For 10 crystals that contain potassium, the effective electron mass, band gap and effective hole mass were calculated in VASP 6.6.1 with mBJ, and the table collects the results. Structural relaxation had been done separately, with PBEsol.

```
crystal                   electron mass (mₑ)  band gap (eV)  hole mass (mₑ)
KCu6AgO4 (R-3m)                         1.87           1.20             0.9
K3Ca2Cl7 (I4/mmm)                       1.02           6.71             3.7
K3LiGe4 (Pnma)                          0.99           1.85             1.6
CsK3Ag4O4 (Imm2)                        0.68           2.61             1.7
KYSO (P2/m)                             0.67           3.52             0.8
CsKAg2O2 (Immm)                         0.61           2.62             1.8
CsKMg2F6 (Fm-3m)                        0.55          10.14             1.5
Cs3KAg4O4 (Imm2)                        0.53           2.63             1.8
KMgH3 (cubic perovskite)                0.45           4.89             1.1
K4AgAuSbAs (Cm)                         0.45           1.83             2.3
```

Of all entries, the effective hole mass was largest for K3Ca2Cl7 (3.7 mₑ) and smallest for KYSO (0.8 mₑ). Across the table, the effective hole mass gave no clear indication of the effective electron mass. These results did not establish that all the crystals can be made, and some of them exist only on paper.